**Overview of defect formation energy and density of states near the Fermi level in cobalt vacancies in crystals that contain cobalt**

For 6 cobalt vacancies in crystals that contain cobalt, we calculated the defect formation energy and density of states near the Fermi level with PBEsol in GPAW 26.7.0, and the results are collected below.

| crystal | crystal structure | defect | defect formation energy (eV) | DOS within 0.4 eV of the Fermi level (states/eV per atom) |
|---|---|---|---|---|
| CoP3 | Im-3 | Co vacancy, cell of 31 atoms | 5.101 | 0.2 |
| CoPdO2 | R-3m | Co vacancy, cell of 27 atoms | 2.856 | 0.5 |
| TaNbCo4 | F-43m | Co vacancy, cell of 23 atoms | 2.288 | 1.5 |
| Hf4Co7Ge6 | Im-3m | Co vacancy (4-fold site), cell of 33 atoms | 1.843 | 0.5 |
| Zr6Al16Co7 | Fm-3m | Co vacancy (site 1 of 2), cell of 28 atoms | 1.785 | 0.7 |
| Al2CoCu | P4/mmm | Co vacancy, cell of 31 atoms | 0.965 | 0.4 |

Of all the entries, the Co vacancy in TaNbCo4 comes out with the highest density of states near the Fermi level (1.5 states/eV per atom) and the Co vacancy in CoP3 with the lowest density of states near the Fermi level (0.2 states/eV per atom). Knowing the defect formation energy of a crystal in this table tells one little about its density of states near the Fermi level. All defects are taken as neutral, with energies referred to the pure elements for any atoms added or removed.